I calculated band gap, effective hole mass and effective electron mass for 11 crystals that contain cadmium with mBJ, using VASP 6.6.1. The results are collected in the table below. Before these calculations, I had relaxed the crystal structures with r2SCAN.

\begin{tabular}{lrrrr}
\hline
crystal & structure & band gap (eV) & hole mass (mₑ) & electron mass (mₑ) \\
\hline
MgCdB4H16 & Cmm2 & 6.8 & 2.69 & 0.81 \\
Zn3CdSi2Ge2O12 & P1 & 4.2 & 2.41 & 0.36 \\
Mg3ZnCd2O6 & P1 & 3.1 & 1.86 & 0.40 \\
CdZnS2 & R3m & 2.9 & 0.60 & 0.26 \\
Be4CdS5 & R3m & 2.7 & 0.84 & 0.95 \\
MgZn2CdO4 & P1 & 2.7 & 1.31 & 0.38 \\
MgZn2CdO4 & Pm & 2.5 & 1.23 & 0.36 \\
ZnCd2HgS4 & Pc & 2.0 & 0.49 & 0.23 \\
Cd2HgSeS2 & Imm2 & 1.5 & 0.43 & 0.18 \\
ZnCdSn2As2P2 & P1 & 0.9 & 0.20 & 0.08 \\
CdBi2O6 & Pmn2\_1 & 0.8 & 2.27 & 0.51 \\
\hline
\end{tabular}

- Sorting by effective hole mass shows a tendency: the crystals with a larger effective hole mass mostly have a larger effective electron mass.
- Zn3CdSi2Ge2O12 and Be4CdS5 are an exception. Zn3CdSi2Ge2O12 has the larger effective hole mass (2.41 mₑ against 0.84 mₑ). Yet its effective electron mass is smaller, at 0.36 mₑ against 0.95 mₑ.
- The largest effective hole mass in the table belongs to MgCdB4H16 (2.69 mₑ), the smallest to ZnCdSn2As2P2 (0.20 mₑ).